Minimum direct gap, mean nearest-neighbour distance and lattice parameter c computed for crystals of space group Pca2_1

Below you will find 9 crystals of space group Pca2_1, each with its minimum direct gap, mean nearest-neighbour distance and lattice parameter c as calculated in Quantum ESPRESSO with PBEsol.

```
crystal  minimum direct gap (eV)  mean nearest-neighbour distance (Å)   c (Å)
ZrSe2                      0.720                               2.6314  6.3750
IrSbSe                     1.219                               2.5451  6.1826
ZrS2                       1.112                               2.5132  6.0822
PtGeSe                     1.004                               2.4671  5.9868
IrSbS                      1.467                               2.4374  6.0296
InAlN2                     1.550                               1.9548  5.2839
GaAlN2                     2.977                               1.9019  5.0934
LiSiNO                     5.512                               1.7188  4.7520
AlBN2                      4.322                               1.6626  4.4107
```

ZrSe2 has the largest lattice parameter c in the table, at 6.3750 Å. The smallest lattice parameter c belongs to AlBN2, at 4.4107 Å. The mean nearest-neighbour distance and the lattice parameter c mostly move together in this table, with a larger mean nearest-neighbour distance usually meaning a larger lattice parameter c.

The tendency does not hold for PtGeSe and IrSbS. Although PtGeSe has a larger mean nearest-neighbour distance (2.4671 Å against 2.4374 Å), its lattice parameter c (5.9868 Å) is smaller than that of IrSbS (6.0296 Å). Averaged over the 4 crystals that contain nitrogen, the lattice parameter c is 4.8850 Å. For the remaining crystals the mean is 6.1312 Å.